Calculated isotopically pure lattice thermal conductivity at 300 K and minimum optical phonon frequency for crystals that contain gallium

Here are 10 crystals that contain gallium with their isotopically pure lattice thermal conductivity at 300 K and minimum optical phonon frequency. The values come from PET-MAD-S 1.6+D3(BJ) calculations run in UPET.

| crystal | structure | lattice thermal conductivity at 300 K, single isotopes (W/(m K)) | min. optical phonon at Γ (cm⁻¹) |
|---|---|---|---|
| AlGa4N5 | R3m | 155 | 91.97 |
| Ga3In2N5 | I-4m2 | 86 | 88.26 |
| AlGa4P5 | R3m | 59 | 56.42 |
| AlGa2Sb3 | Imm2 | 41 | 57.40 |
| AlGa4Sb5 | R3m | 39 | 32.56 |
| AlGa4As5 | R3m | 32 | 44.14 |
| Ga6As5P | P3m1 | 30 | 39.21 |
| GaInO3 | P6_3/mmc | 24 | 88.79 |
| Ga3In2Sb5 | I-4m2 | 13 | 37.67 |
| GaAsS4 | I-4 | 6 | 99.90 |

There is no clear trend linking isotopically pure lattice thermal conductivity at 300 K to minimum optical phonon frequency among these crystals. The highest isotopically pure lattice thermal conductivity at 300 K belongs to AlGa4N5 (155 W/(m K)), the lowest to GaAsS4 (6 W/(m K)).